For 17 crystals that contain sulfur I calculated volume per atom and density with PBEsol. The runs were done in VASP 6.6.1, and the results are in the table. Mean atomic mass is fixed by composition and is listed for reference, not as a result.

| crystal | structure | volume per atom (Å³) | density (g/cm³) | mean atomic mass (u) |
|---|---|---|---|---|
| Pt2Te2SeS | P3m1 | 21.0 | 9.97 | 126.07 |
| CdHg4S5 | P3m1 | 25.4 | 7.03 | 107.51 |
| Hg2S | Pn-3m | 35.6 | 6.74 | 144.41 |
| Cd2Hg2SeS3 | Cm | 26.0 | 6.39 | 100.14 |
| Ag2HgSnSe2S2 | Amm2 | 25.6 | 6.15 | 94.64 |
| Cd4Te3S | Pm | 29.6 | 6.06 | 108.06 |
| BiSbS3 | C2/m | 23.9 | 5.93 | 85.38 |
| RbAuS | Cmcm | 29.4 | 5.92 | 104.83 |
| GaTlCu2S4 | I-42m | 19.9 | 5.51 | 66.18 |
| Sn3Se2S2 | P-1 | 26.1 | 5.26 | 82.60 |
| Na2In2Se3S | Cm | 23.0 | 4.91 | 68.07 |
| CdCu2SnS4 | I-4 | 20.8 | 4.87 | 60.81 |
| CaSn3S4 | Pm-3m | 23.4 | 4.64 | 65.56 |
| Cs6Cu2SO | P-3m1 | 45.6 | 3.54 | 97.26 |
| Li2ScSbS4 | C2/m | 18.6 | 3.45 | 38.60 |
| Mg5PbS6 | P3m1 | 24.1 | 2.99 | 43.42 |
| K6InAuS4 | R-3 | 33.1 | 2.82 | 56.22 |

The density of Pt2Te2SeS is the highest in the set (9.97 g/cm³), and that of K6InAuS4 is the lowest (2.82 g/cm³). As a rule, mean atomic mass and density go up together here: a higher mean atomic mass mostly comes with a higher density. The tendency breaks for Cs6Cu2SO and GaTlCu2S4. Although the mean atomic mass of Cs6Cu2SO (97.26 u) is higher than that of GaTlCu2S4 (66.18 u), the density of Cs6Cu2SO (3.54 g/cm³) is lower than that of GaTlCu2S4 (5.51 g/cm³). Why is Cs6Cu2SO less dense than GaTlCu2S4 with heavier atoms? The volume per atom is 45.6 Å³ for Cs6Cu2SO and 19.9 Å³ for GaTlCu2S4, and density is mean atomic mass over that volume. The volume term wins. RbAuS and Ag2HgSnSe2S2 are another exception: RbAuS has the higher mean atomic mass (104.83 u against 94.64 u), yet its density is lower (5.92 g/cm³ against 6.15 g/cm³). RbAuS has the heavier atoms but is still less dense than Ag2HgSnSe2S2, because its atoms take up more room: 29.4 Å³ per atom against 25.6 Å³. Density is mean atomic mass over volume per atom, and the volume difference outweighs the mass difference.